I calculated the Poisson's ratio, shear modulus and elastic constant C13 of 15 crystals that contain germanium with SevenNet-0. The program used was SevenNet 0.13.0. The results are collected in the table.

| crystal | structure | Poisson's ratio | shear modulus (GPa) | C13 (GPa) |
|---|---|---|---|---|
| GeO2 | P4_2/mnm | 0.25 | 115.20 | 148.74 |
| ZrCo6Si3Ge3 | P-6m2 | 0.36 | 61.16 | 146.89 |
| SiGeSn2O8 | I-4m2 | 0.31 | 77.69 | 129.78 |
| Co8Si3Ge5 | R3 | 0.34 | 60.16 | 122.27 |
| Hf2NiPtGe2 | R3m | 0.40 | 30.35 | 118.91 |
| Mn2Al2SiGe | P4/nmm | 0.41 | 21.57 | 107.32 |
| Mg2HfGeO6 | R3 | 0.29 | 72.61 | 79.08 |
| MgZnSiGeO6 | R3 | 0.31 | 71.80 | 77.26 |
| MgFeGe | P-62m | 0.33 | 33.96 | 74.95 |
| Ge3Sn3N8 | P-6 | 0.33 | 46.78 | 66.76 |
| GeSnCO | R3m | 0.41 | 19.53 | 59.07 |
| ZrHfGe2O6 | R3m | 0.33 | 37.42 | 58.76 |
| Si9Ge | R3m | 0.28 | 45.74 | 56.33 |
| HfGeSO2 | P4/mmm | 0.31 | 56.70 | 34.66 |
| Ga2GeSe | I-42d | 0.36 | 11.77 | 29.90 |

In most cases, a higher Poisson's ratio goes with a lower shear modulus. The trend does not hold for ZrCo6Si3Ge3 and Si9Ge. ZrCo6Si3Ge3 has a Poisson's ratio of 0.36, while Si9Ge has 0.28. However, ZrCo6Si3Ge3 has a shear modulus of 61.16 GPa, which is higher than the 45.74 GPa of Si9Ge. Likewise, Co8Si3Ge5 and MgFeGe go against the tendency. The Poisson's ratio is higher for Co8Si3Ge5 (0.34) than for MgFeGe (0.33). The shear modulus of Co8Si3Ge5 (60.16 GPa) is nevertheless higher than that of MgFeGe (33.96 GPa). Of all crystals in the table, GeO2 has the highest shear modulus, at 115.20 GPa. Ga2GeSe has the lowest shear modulus, at 11.77 GPa. The mean shear modulus differs between two groups. It is 64.42 GPa for the 7 crystals that contain oxygen. It is 38.94 GPa for the others.